The degree of spin polarisation near the Fermi level and mean nearest-neighbour distance given here for 8 crystals that contain vanadium came from SCAN calculations run in VASP.

| crystal | degree of spin polarisation (%) | mean nearest-neighbour distance (Å) |
|---|---|---|
| VPt3 (Cu3Au type) | 49 | 2.73 |
| V2NiPtSi2 (R3m) | 97 | 2.35 |
| VFe2Si (Heusler) | 88 | 2.41 |
| TiVP2 (Imm2) | 40 | 2.42 |
| V2NiIrSi2 (R3m) | 99 | 2.37 |
| VPd3 (Cu3Au type) | 83 | 2.73 |
| VRh2Sn (I4/mmm) | 59 | 2.72 |
| V2CoNiSi2 (R3m) | 91 | 2.32 |

At the two ends of the range of degree of spin polarisation near the Fermi level stood V2NiIrSi2 with 99 % and TiVP2 with 40 %. A larger mean nearest-neighbour distance tended to go with a lower degree of spin polarisation near the Fermi level in this table. VPd3 and TiVP2 did not fit this. The mean nearest-neighbour distance of VPd3 was larger (2.73 Å against 2.42 Å), but its degree of spin polarisation near the Fermi level, 83 %, was higher than the 40 % of TiVP2. VPd3 and VRh2Sn showed that a similar mean nearest-neighbour distance (2.73 Å against 2.72 Å) need not mean a similar degree of spin polarisation near the Fermi level: they had 83 % and 59 %. The 4 crystals that contain silicon had a mean degree of spin polarisation near the Fermi level of 94 %, the others one of 58 %.